Table of crystals that contain lithium with density and volume per atom

For 10 crystals that contain lithium I calculated the density and volume per atom with r2SCAN, using VASP 6.6.1, and collected the results in the table below. Only the mean atomic mass is not a result of the calculations, since it is just the formula weight divided by the number of atoms.

| crystal | structure | density (g/cm³) | volume per atom (Å³) | mean atomic mass (u) |
|---|---|---|---|---|
| LiTlSe2 | P-4m2 | 5.6 | 27.18 | 92.32 |
| LiNbO3 | R-3c | 4.6 | 10.60 | 29.57 |
| LiF | wurtzite | 2.2 | 9.75 | 12.97 |
| LiH | zinc blende | 0.7 | 9.87 | 3.97 |
| LiH3O2 | P6/mmm | 2.1 | 5.64 | 6.99 |
| LiOsF | P-6m2 | 9.8 | 12.23 | 72.06 |
| KLiF2 | R-3m | 2.7 | 12.73 | 21.01 |
| LiBr | rock salt | 3.5 | 20.33 | 43.42 |
| Li3Os | Cu3Au type | 6.8 | 12.83 | 52.76 |
| Li2Rh | I4/mmm | 5.0 | 12.86 | 38.93 |

If you sort by density, LiOsF comes out on top with 9.8 g/cm³ and LiH at the bottom with 0.7 g/cm³. On the whole, mean atomic mass and density rise together here. Where the mean atomic mass is higher, the density is usually higher as well. LiTlSe2 and LiOsF go against the trend. The mean atomic mass is higher for LiTlSe2 (92.32 u versus 72.06 u), but the density of LiTlSe2 (5.6 g/cm³) is lower than that of LiOsF (9.8 g/cm³). Although LiTlSe2 has the heavier atoms, it is less dense than LiOsF, because its volume per atom is 27.18 Å³ compared with 12.23 Å³. Density is mass over volume, and here the volume wins.